## Table of surface energy and mean nearest-neighbour distance for films that contain titanium

Each of the 10 films that contain titanium in the table was calculated with PET-OMat-S in UPET, and the columns give the resulting surface energy and mean nearest-neighbour distance.

| crystal | crystal structure | film | surface energy (J/m²) | mean nearest-neighbour distance (Å) |
|---|---|---|---|---|
| Ti2SiC(100) | Pmn2_1 | 6.0 Å | 1.92 | 2.104 |
| YTiSi(100) | P4/nmm | 6.1 Å | 1.54 | 2.720 |
| TiB(001) | Pnma | 4.6 Å | 2.76 | 1.949 |
| Ti3Cr2N5(100) | C2/m | 8.4 Å | 2.02 | 1.958 |
| TiGa(110) | P4/mmm | 15.7 Å | 1.38 | 2.794 |
| TiNbGe4(010) | Amm2 | 7.4 Å | 1.33 | 2.611 |
| TiTaC2(10-10) | R-3m | 4.5 Å | 3.75 | 2.040 |
| HfTiSi2(100) | Pmn2_1 | 7.4 Å | 1.85 | 2.514 |
| ZrHf2TiN4(010) | C2/m | 7.9 Å | 2.31 | 2.112 |
| TiFeB2(100) | Pmn2_1 | 6.0 Å | 3.01 | 1.963 |

Crystals with a higher surface energy mostly have a smaller mean nearest-neighbour distance, though not without exception. Compare TiTaC2(10-10) and TiB(001): the surface energy is 3.75 J/m² for TiTaC2(10-10) and 2.76 J/m² for TiB(001), yet the mean nearest-neighbour distance of TiTaC2(10-10), 2.040 Å, is larger than that of TiB(001), 1.949 Å.